### The minimum direct gap and volume per atom of crystals of four elements

This table gives calculated minimum direct gap and volume per atom for 11 crystals of four elements. The method is PBEsol, and the program is Quantum ESPRESSO. The mean atomic mass is not a calculated result. It follows directly from the formula.

```
crystal	structure	minimum direct gap (eV)	volume per atom (Å³)	mean atomic mass (u)
ZrHfSn2O8	P-4m2	3.24	13.99	52.9
CaZr3Pb2O9	P4mm	3.11	14.28	58.1
HfTiCd2O6	R3	2.44	11.90	54.7
BaSrZnP2	Cmc2_1	0.74	25.87	70.5
TaNbIn2O8	P2	3.59	12.02	52.6
Zr2HfTiS8	Amm2	1.09	22.96	55.4
LiHf2BiO6	Fm-3m	1.03	13.36	66.9
Li2MgGeO4	C2/m	3.52	8.81	21.9
SrZrAl2O6	I-42m	2.85	10.11	32.9
AlBSbAs	R3m	1.17	20.52	58.6
Y2ScAlN4	C2/m	1.15	12.06	38.2
```

The mean atomic mass and the minimum direct gap tend to move in opposite directions: a higher mean atomic mass usually comes with a smaller minimum direct gap. Compare CaZr3Pb2O9 with Y2ScAlN4: a higher mean atomic mass for CaZr3Pb2O9 (58.1 u against 38.2 u) comes with a larger minimum direct gap (3.11 eV against 1.15 eV). Another exception: ZrHfSn2O8 has a higher mean atomic mass than SrZrAl2O6 (52.9 u against 32.9 u), yet its minimum direct gap is larger, 3.24 eV compared with 2.85 eV. Among the 7 crystals that contain oxygen, the mean minimum direct gap is 2.83 eV. The other crystals give a mean of 1.04 eV.